We ran LDA calculations in VASP 6.6.1 for 10 point defects in crystals that contain indium. The table shows the resulting density of states near the Fermi level, substitution energy and change in volume per atom.

| crystal | crystal structure | defect | DOS within 0.4 eV of the Fermi level (states/eV per atom) | substitution energy (eV) | change in volume (%) |
|---|---|---|---|---|---|
| Ti4AlInC2 | P-6m2 | Zn-doped, cell of 32 atoms | 0.425 | 0.8 | −0.11 |
| Hf2InC | P6_3/mmc | Si-doped, cell of 32 atoms | 0.317 | 3.1 | 2.97 |
| TiMnIn2O6 | P-6m2 | Sn-doped, cell of 30 atoms | 0.229 | 0.5 | 1.82 |
| LiInTeO | Pmm2 | Sn-doped, cell of 32 atoms | 0.184 | 0.1 | 0.43 |
| LiInO | Cmmm | Mg-doped, −0.8% biaxial strain in the (110) plane, cell of 24 atoms | 0.163 | −1.2 | −0.55 |
| Ga2InSbAs2 | P3m1 | Te-doped, cell of 24 atoms | 0.132 | 0.2 | 1.30 |
| GaInSbAs | R3m | P-doped, +1.5% biaxial strain in the (0001) plane, cell of 28 atoms | 0.119 | 0.2 | −0.34 |
| In2SbP | P3m1 | Te-doped, +0.5% biaxial strain in the (0001) plane, cell of 36 atoms | 0.112 | −0.1 | −0.03 |
| AlInSbAs | P3m1 | Ge-doped, cell of 36 atoms | 0.105 | 0.2 | −1.51 |
| GaInSb2 | R3m | As-doped, cell of 28 atoms | 0.061 | 0.0 | −1.46 |

Crystals with a higher density of states near the Fermi level mostly have a larger change in volume per atom as well. An example against the trend: Zn-doped Ti4AlInC2 has a density of states near the Fermi level of 0.425 states/eV per atom, Te-doped Ga2InSbAs2 one of 0.132 states/eV per atom. The change in volume per atom of Zn-doped Ti4AlInC2 is −0.11 %, which is smaller than 1.30 % for Te-doped Ga2InSbAs2. These are neutral defects. Atoms removed or added are exchanged with the pure elements.